Table of Young's modulus, bulk modulus and volume per atom for crystals of two elements

The data set covers 9 crystals of two elements. Their Young's modulus, bulk modulus and volume per atom are computed values, from PBE calculations run in VASP 6.6.1.

\begin{tabular}{lrrrr}
\hline
crystal & structure & Young's modulus (GPa) & bulk modulus (GPa) & volume per atom (Å³) \\
\hline
ZrO2 & fluorite & 272 & 236.6 & 11.173 \\
WC & zinc blende & 84 & 263.3 & 13.000 \\
TbO & rock salt & 207 & 126.9 & 14.482 \\
AuPt & P4/mmm & 93 & 188.7 & 16.709 \\
ZnAg3 & Cu3Au type & 74 & 90.3 & 17.076 \\
TiAu & CsCl type & 93 & 133.8 & 17.531 \\
TaAs & rock salt & 118 & 156.3 & 18.296 \\
LuTl3 & Cu3Au type & 34 & 44.8 & 26.893 \\
LaBi & NiAs type & 59 & 45.2 & 38.172 \\
\hline
\end{tabular}

At 38.172 Å³, the volume per atom of LaBi is the largest in the table, whereas that of ZrO2, at 11.173 Å³, is the smallest. On the whole, volume per atom and bulk modulus move in opposite directions: where the volume per atom is larger, the bulk modulus tends to be lower. The trend does not hold for TaAs and TbO. Although TaAs has the larger volume per atom of the two (18.296 Å³ versus 14.482 Å³), its bulk modulus of 156.3 GPa is higher than that of TbO (126.9 GPa).